# Calculated values: formation energy and maximum zone-centre phonon frequency without LO shift of crystals of space group I4/mmm

This table gives calculated formation energy and maximum zone-centre phonon frequency without LO shift for 14 crystals of space group I4/mmm. The calculations used PBEsol and were run in VASP.

| crystal | formation energy (eV/atom) | max. phonon at Γ, no LO shift (cm⁻¹) |
|---|---|---|
| Al3W2 | 0.085 | 356 |
| TiTa2N3 | -1.389 | 647 |
| BaMg4 | 0.018 | 231 |
| MoSn2 | 0.040 | 217 |
| Al2Fe | -0.388 | 471 |
| Zr4TaC5 | -0.889 | 651 |
| YCo2Si2 | -0.904 | 416 |
| Cr2Ga | -0.065 | 368 |
| Mg3H2Cl4 | -1.200 | 1673 |
| TlCu2S2 | -0.286 | 296 |
| CdN2 | 0.389 | 2440 |
| Pb5Se4S | -0.538 | 184 |
| LiCu2N2 | 0.313 | 941 |
| TlCu2Se2 | -0.239 | 201 |

Knowing the formation energy of a crystal in this table gives little indication of its maximum zone-centre phonon frequency without LO shift. Among these crystals, CdN2 shows the highest formation energy (0.389 eV/atom), while TiTa2N3 shows the lowest (-1.389 eV/atom).